For 13 crystals of space group C2/m, the band gaps were calculated with HSE06@PBE, using GPAW. The table collects the results. All calculations start from structures that had been relaxed with PBEsol. Unlike the other columns, the mean atomic mass comes from the chemical formula, not from the calculations.

```
crystal	mean atomic mass (u)	band gap (eV)
Pb4Te2SeS	149.4	0.79
Sb3Se4Br	95.1	1.23
Ba2BiSbO6	70.1	2.72
Pb2OF5	65.7	1.75
Ba2LaNbO6	60.2	5.04
Sn2OF5	43.6	2.90
Ga2O3	37.5	4.01
Si4Ge	37.0	1.08
YAlN2	36.0	3.07
Ge2OF5	32.0	4.76
ZrSi2GeO8	29.0	5.16
Mg3CdF8	28.1	7.43
NaLiAl2O4	18.5	7.39
```

In general, the mean atomic mass is lower where the band gap is larger, though not in every case. The tendency does not hold for Ba2BiSbO6 and Si4Ge. The band gap of Ba2BiSbO6 is larger (2.72 eV against 1.08 eV), but its mean atomic mass is higher (70.1 u against 37.0 u).